# Point defects in crystals that contain iridium: calculated distance to the site's neighbours, change in volume per atom and density of states near the Fermi level

Using PBE in Quantum ESPRESSO, we computed the distance to the site's neighbours, change in volume per atom and density of states near the Fermi level of 9 point defects in crystals that contain iridium. The table summarizes what came out.

| crystal | crystal structure | defect | mean distance to neighbours (Å) | change in volume (%) | DOS within 0.4 eV of the Fermi level (states/eV per atom) |
|---|---|---|---|---|---|
| Al3Ir | P6_3/mmc | 4.17% Zn | 2.54 | -0.026 | 0.204 |
| PtIrSi2 | P2_1/m | 25% Ga | 2.56 | 1.927 | 0.251 |
| Pt3IrSi2Ge2 | Pm | 25% As | 2.72 | 0.825 | 0.305 |
| Na2IrO3 | C2/m | 25% Bi | 2.27 | 5.141 | 0.379 |
| Ni5Pt2IrSi4 | P3m1 | 20% Ag | 2.75 | 4.014 | 0.394 |
| CoPd2IrAs2 | Pmn2_1 | 25% Ni | 2.84 | -2.286 | 0.480 |
| PtIr6 | R-3m | 16.7% In | 2.83 | 4.991 | 1.041 |
| Co8Ni3Ir3 | P3m1 | 12.5% Fe | 2.57 | 0.639 | 1.215 |
| Ti3Ir | Pm-3n | 12.5% Cd | 2.91 | 1.558 | 1.301 |

Of the crystals listed, Ti3Ir with 12.5% Cd has the largest distance to the site's neighbours (2.91 Å) and Na2IrO3 with 25% Bi has the smallest distance to the site's neighbours (2.27 Å). In most rows, a larger distance to the site's neighbours is paired with a higher density of states near the Fermi level. Treat this as a tendency, not a rule. PtIrSi2 with 25% Ga and Na2IrO3 with 25% Bi go against this tendency. The distance to the site's neighbours of PtIrSi2 with 25% Ga (2.56 Å) is larger than that of Na2IrO3 with 25% Bi (2.27 Å), yet its density of states near the Fermi level (0.251 states/eV per atom) is lower than the density of states near the Fermi level of Na2IrO3 with 25% Bi (0.379 states/eV per atom). A second exception is Ni5Pt2IrSi4 with 20% Ag, which has a larger distance to the site's neighbours than Co8Ni3Ir3 with 12.5% Fe (2.75 Å against 2.57 Å), yet its density of states near the Fermi level is lower than that of Co8Ni3Ir3 with 12.5% Fe (0.394 states/eV per atom against 1.215 states/eV per atom). With almost equal distance to the site's neighbours, 2.56 Å for PtIrSi2 with 25% Ga and 2.57 Å for Co8Ni3Ir3 with 12.5% Fe, the two crystals still differ clearly in density of states near the Fermi level, at 0.251 states/eV per atom and 1.215 states/eV per atom.